# Lattice parameter c, maximum zone-centre phonon frequency without LO shift and minimum optical phonon frequency for a set of crystals of space group Pna2_1

Below are the lattice parameter c, maximum zone-centre phonon frequency without LO shift and minimum optical phonon frequency for 6 crystals of space group Pna2_1, calculated with PBE as implemented in the unnamed plane-wave code. The mean atomic mass is included for reference and follows from the formula, not from any calculation.

```
crystal,c (Å),"max. phonon at Γ, no LO shift (cm⁻¹)",mean atomic mass (u),min. optical phonon at Γ (cm⁻¹)
MgGeAs2,6.8061,280.88,62,52.60
MgGeP2,6.5252,372.66,40,76.60
ZnGeN2,5.2475,737.24,42,125.22
MgGeN2,5.2272,747.12,31,159.55
LiInS2,6.5792,360.72,46,55.58
TiZnO3,7.6734,749.93,32,60.58
```

On the whole, a higher minimum optical phonon frequency goes along with a smaller lattice parameter c in this set. This does not hold for TiZnO3 and MgGeAs2: the minimum optical phonon frequency of TiZnO3 is higher (60.58 cm⁻¹ compared with 52.60 cm⁻¹), but its lattice parameter c is larger, 7.6734 Å against 6.8061 Å. For MgGeN2 5.2272 Å, MgGeP2 6.5252 Å, MgGeAs2 6.8061 Å the lattice parameter c goes up with each step down the group.